## Computed volume per atom, minimum direct gap and density of crystals of space group R-3m

Below are vdW-DF-cx values of volume per atom, minimum direct gap and density for 10 crystals of space group R-3m, obtained with SIESTA 5.4.2. The mean atomic mass is not a calculated result but follows from the formula.

```
crystal,volume per atom (Å³),minimum direct gap (eV),mean atomic mass (u),density (g/cm³)
Li4PCl,18.57,0.656,15.7,1.40
AlCuO2,10.06,2.676,30.6,5.05
Li2Co3SbO8,10.01,0.694,31.5,5.22
GaCuO2,11.18,1.521,41.3,6.14
CuRhO2,11.69,0.951,49.6,7.04
InCuO2,14.03,0.570,52.6,6.22
Ge2TeSe,24.69,0.342,88.0,5.92
AgBiS2,21.88,1.096,95.2,7.23
Pb2SeS,27.93,0.449,131.4,7.81
Pb2TeS,30.05,0.621,143.5,7.93
```

AlCuO2 has the largest minimum direct gap (2.676 eV), Ge2TeSe the smallest (0.342 eV). Crystals with a larger minimum direct gap mostly have a smaller volume per atom. Counter to this, the volume per atom of GaCuO2 (11.18 Å³) is larger than that of Li2Co3SbO8 (10.01 Å³), although GaCuO2 has the larger minimum direct gap (1.521 eV against 0.694 eV). The trend also fails for AgBiS2 versus InCuO2, where the larger minimum direct gap of AgBiS2 (1.096 eV vs. 0.570 eV) is accompanied by a larger volume per atom (21.88 Å³ vs. 14.03 Å³). Crystals that contain copper (4 in total) average 1.429 eV in minimum direct gap, the others 0.643 eV.